# Calculated formation energy, mean nearest-neighbour distance and density for crystals of space group Imm2

All values in this table were calculated with MACE-MPA-0, using MACE 0.3.16. It covers the formation energy, mean nearest-neighbour distance and density of 14 crystals of space group Imm2.

```
crystal      formation energy (eV/atom)  mean nearest-neighbour distance (Å)  density (g/cm³)
V4GeSnC4                           0.32                               2.0196              5.2
Nb4SiGe2Sn3                        0.03                               2.6044              7.1
Ge9Sn                              0.02                               2.4947              5.3
YTiFe2Co2                         -0.18                               2.5619              7.1
WMoN2                             -0.33                               2.1652             13.0
HfTaNb2Si8                        -0.45                               2.5283              7.0
Ba2Ge3                            -0.47                               2.8706              5.0
Zn2CdTe3                          -0.49                               2.7161              5.4
Al2GaAsN2                         -0.73                               2.0266              4.5
Nb2AsP                            -0.81                               2.5494              7.3
Hf2Ti2NbC5                        -0.85                               2.2222              8.8
Zn3Cd2O5                          -1.38                               2.0460              5.9
Hf2Ti2CrN5                        -1.51                               2.1393              9.3
Mg2ZnHgO4                         -1.75                               2.0754              6.6
```

The density was highest for WMoN2 (13.0 g/cm³) and lowest for Al2GaAsN2 (4.5 g/cm³). Sorting the entries by formation energy did not bring any order into the density. The 3 crystals that contain nitrogen had a mean density of 8.9 g/cm³, the others one of 6.4 g/cm³.

The results said nothing about whether all of these crystals could be made. Several were purely hypothetical.